We calculate the distance to the site's neighbours and change in volume per atom of 12 antimony-doped crystals with HISS, using the unnamed code, and collect the results in the table below.

```
crystal,crystal structure,defect,mean distance to neighbours (Å),change in volume (%)
Bi,R-3m,"Sb-doped, cell of 32 atoms",3.296,-0.4
Nb3Sn,Pm-3n,"Sb-doped, cell of 32 atoms",2.934,-0.1
SrAgBiSe3,P2_1/m,"Sb-doped, cell of 24 atoms",2.933,0.2
Bi2SeO2,I4/mmm,"Sb-doped, cell of 45 atoms",2.076,1.0
CuInS2,I-42d,"Sb-doped, cell of 32 atoms",2.621,1.4
Nb5Si3,P6_3/mcm,"Sb-doped, cell of 32 atoms",2.873,1.6
NbS,NiAs type,"Sb-doped, cell of 48 atoms",2.622,1.8
MoP2,Cmc2_1,"Sb-doped, cell of 36 atoms",2.372,1.9
InGaZnO4,R3m,"Sb-doped, cell of 28 atoms",2.269,2.0
GaN,wurtzite,"Sb-doped, cell of 36 atoms",2.235,2.9
Co3Si,P6_3/mmc,"Sb-doped, cell of 24 atoms",2.493,3.5
Ba2Nb5O9,P4/mmm,"Sb-doped, cell of 32 atoms",2.282,3.9
```

The largest distance to the site's neighbours belongs to Sb-doped Bi, with 3.296 Å. At the other end, the distance to the site's neighbours of Sb-doped Bi2SeO2 is smallest, with 2.076 Å. In most cases, the crystal with the larger distance to the site's neighbours has the smaller change in volume per atom. Compared with Sb-doped Bi2SeO2, Sb-doped Co3Si has a larger distance to the site's neighbours (2.493 Å against 2.076 Å) but a larger change in volume per atom (3.5 % against 1.0 %), contrary to the trend.